Values of substitution energy, maximum gap near the Fermi level, change in volume per atom and maximum atomic spin moment for 10 palladium-doped crystals follow. They were calculated with r2SCAN in the unnamed plane-wave code.

| crystal | crystal structure | defect | substitution energy (eV) | max. gap near the Fermi level (eV) | change in volume (%) | max. spin moment of an atom (μB) |
|---|---|---|---|---|---|---|
| CaF2 | fluorite | Pd-doped, cell of 24 atoms | 9.1 | 3.4 | -0.2 | 1.547 |
| Si3N4 | P6_3/m | Pd-doped, cell of 42 atoms | 9.0 | 3.1 | 1.7 | 0.698 |
| SiO2 | P4_12_12 | Pd-doped, cell of 24 atoms | 10.9 | 2.2 | 4.0 | 0.720 |
| ZnS | zinc blende | Pd-doped, cell of 32 atoms | 2.9 | 1.7 | 0.5 | 0.874 |
| Ta2O5 | Cmmm | Pd-doped, cell of 28 atoms | 11.8 | 1.1 | -0.6 | 0.282 |
| LiNbO3 | R3c | Pd-doped, cell of 70 atoms | 5.4 | 1.1 | 1.4 | 0.772 |
| ZnO | zinc blende | Pd-doped, cell of 32 atoms | 4.5 | 0.9 | 1.5 | 1.140 |
| CdS | zinc blende | Pd-doped, cell of 32 atoms | 2.7 | 0.6 | -1.1 | 0.917 |
| Ag2O3 | Fdd2 | Pd-doped, cell of 30 atoms | -0.6 | 0.3 | -1.2 | 0.482 |
| CdSe | wurtzite | Pd-doped, cell of 36 atoms | 2.4 | 0.2 | -0.9 | 0.869 |

The maximum atomic spin moment is largest for Pd-doped CaF2 (1.547 μB) and smallest for Pd-doped Ta2O5 (0.282 μB). Here the maximum atomic spin moment says little about the substitution energy. For the 5 crystals that contain oxygen, the maximum atomic spin moment averages 0.679 μB. The remaining crystals average 0.981 μB. Each defect is neutral, and its energy assumes exchange of atoms with the pure elements.